# Computed band gap and mean nearest-neighbour distance, crystals that contain phosphorus

Given: the band gap and mean nearest-neighbour distance of 8 crystals that contain phosphorus, as calculated with PBE in CP2K 2026.2. The mean atomic mass is not a calculated result. It follows from the formula.

```
crystal,structure,mean atomic mass (u),band gap (eV),mean nearest-neighbour distance (Å)
AlBP2,R3m,24.9,0.608,2.091
AlGa3As2P2,Cm,56.0,0.978,2.419
AlIn2AsP2,I-4m2,65.6,0.648,2.517
Nb4AsP3,Cm,67.4,0.000,2.554
Ta2AsP,P-6m2,116.9,0.000,2.561
Sr2Zr2P3Cl3,Amm2,55.7,0.000,2.685
Y2CdP2Br2,R3m,73.1,0.448,2.691
SrCdP,P-6m2,77.0,0.000,2.875
```

Crystals with a larger band gap mostly have a smaller mean nearest-neighbour distance. Y2CdP2Br2 and Nb4AsP3 go against it. Although the band gap of Y2CdP2Br2 (0.448 eV) is larger than that of Nb4AsP3 (0.000 eV), its mean nearest-neighbour distance (2.691 Å) is larger than the 2.554 Å of Nb4AsP3. For the 3 crystals that contain aluminium, the mean band gap is 0.745 eV. For the rest it is 0.090 eV.